# A comparison of birefringence, electronic permittivity and minimum direct gap for crystals of three elements

The 9 crystals of three elements in the table below are compared by their birefringence, electronic permittivity and minimum direct gap, which were computed with Quantum ESPRESSO at the LDA level. All calculations were done on structures that had previously been relaxed with PBEsol. Unlike the other columns, the mean atomic mass was not calculated but taken from the formula of each crystal.

| crystal | structure | birefringence, extraordinary less ordinary index | electronic relative permittivity | mean atomic mass (u) | minimum direct gap (eV) |
|---|---|---|---|---|---|
| Ca3SeS2 | P-6m2 | 0.066 | 5.53 | 43.89 | 2.4 |
| Ba3SeS2 | P-6m2 | 0.076 | 5.29 | 92.51 | 2.0 |
| Na3SbS4 | I-43m | 0.000 | 5.24 | 39.87 | 1.7 |
| GaAlN2 | P3m1 | 0.036 | 5.10 | 31.18 | 2.9 |
| NaAgBr2 | P4/mmm | 0.007 | 4.84 | 72.67 | 2.4 |
| Ca3AsCl3 | Pm-3m | 0.000 | 4.83 | 43.07 | 1.6 |
| RbLaO2 | R-3m | -0.159 | 3.83 | 64.09 | 3.3 |
| CaClF | P4/nmm | -0.032 | 3.18 | 31.51 | 5.4 |
| Rb2SiF6 | Fm-3m | 0.000 | 1.97 | 34.78 | 7.0 |

- Crystals with a higher birefringence tend to have a higher electronic permittivity as well, although this is a general tendency and not a strict rule.
- An example that breaks the trend is NaAgBr2, whose birefringence of 0.007 is higher than the 0.000 of Na3SbS4, but whose electronic permittivity of 4.84 is lower than the 5.24 of Na3SbS4.
- The mean electronic permittivity of the other crystals is 3.96, while the 3 that contain sulfur reach a mean of 5.35.